## Calculated values of mean nearest-neighbour distance, formation energy and band gap for a set of crystals of space group Cm that contain nitrogen

We ran PBEsol calculations in VASP 6.6.1 for 8 crystals of space group Cm that contain nitrogen, and the table shows the resulting mean nearest-neighbour distance, formation energy and band gap. Mean atomic masses are taken from the formulas and are not part of the calculated output.

| crystal | mean nearest-neighbour distance (Å) | formation energy (eV/atom) | mean atomic mass (u) | band gap (eV) |
|---|---|---|---|---|
| TiNbCN | 2.14 | −1.2232 | 41.7 | 0.000 |
| ZrHfTi2N4 | 2.14 | −1.9273 | 52.7 | 0.000 |
| Al3In3P2N4 | 2.06 | −0.4381 | 45.3 | 0.000 |
| Ga4AsN3 | 2.02 | −0.2509 | 49.5 | 0.000 |
| Zr2HfSi2GeN8 | 1.84 | −1.0282 | 43.0 | 0.473 |
| Al7BN8 | 1.79 | −1.3932 | 19.5 | 4.051 |
| GaInBN3 | 1.74 | −0.3973 | 39.6 | 1.245 |
| Al2B3AsN4 | 1.67 | −0.6851 | 21.7 | 0.000 |

As a rule of thumb for this set, the higher the mean atomic mass, the larger the mean nearest-neighbour distance, with some exceptions. An example that goes the other way: the mean atomic mass of Ga4AsN3 (49.5 u) is higher than that of TiNbCN (41.7 u), and still Ga4AsN3 has a smaller mean nearest-neighbour distance, 2.02 Å compared with 2.14 Å. As is usual for PBEsol, the calculated band gaps are likely somewhat smaller than measured ones. Calculations of this kind do not show whether all of these crystals can actually be made, and some of them exist only on paper.